Maximum zone-centre phonon frequency without LO shift, refractive index and minimum direct gap of crystals of space group C2/m that contain nitrogen

The entries in the table are the maximum zone-centre phonon frequency without LO shift, refractive index and minimum direct gap of 11 crystals of space group C2/m that contain nitrogen, computed with PBEsol in VASP 6.6.1.

| crystal | max. phonon at Γ, no LO shift (cm⁻¹) | long-wavelength refractive index | minimum direct gap (eV) |
|---|---|---|---|
| Sc4AlGaN6 | 659.80 | 3.1 | 1.5 |
| YAl2GaN4 | 701.66 | 2.8 | 2.0 |
| Y2ScInN4 | 568.70 | 3.1 | 1.4 |
| Sr2SiCN4 | 2009.50 | 2.0 | 1.6 |
| Y2ScGaN4 | 596.68 | 3.2 | 1.3 |
| ThCN | 1848.75 | 2.7 | 1.9 |
| AlGaInN3 | 663.63 | 2.8 | 1.5 |
| Mg2ZnC3N6 | 2124.18 | 2.0 | 3.1 |
| Y2C3N6 | 2106.68 | 2.2 | 2.5 |
| NaN3 | 2249.55 | 1.5 | 4.3 |
| Sc2Ga2InN5 | 644.99 | 3.0 | 2.0 |

Of the crystals listed, NaN3 has the largest minimum direct gap, 4.3 eV, and Y2ScGaN4 the smallest, 1.3 eV. Crystals with a larger minimum direct gap tend to have a higher maximum zone-centre phonon frequency without LO shift as well, although the trend is not without exceptions. Sc2Ga2InN5 and Sr2SiCN4 go against this trend. Sc2Ga2InN5 has the larger minimum direct gap of the two (2.0 eV against 1.6 eV), yet its maximum zone-centre phonon frequency without LO shift, 644.99 cm⁻¹, is lower than that of Sr2SiCN4, 2009.50 cm⁻¹. Among the entries, 4 crystals contain scandium. Their minimum direct gap averages 1.6 eV, while the others average 2.4 eV.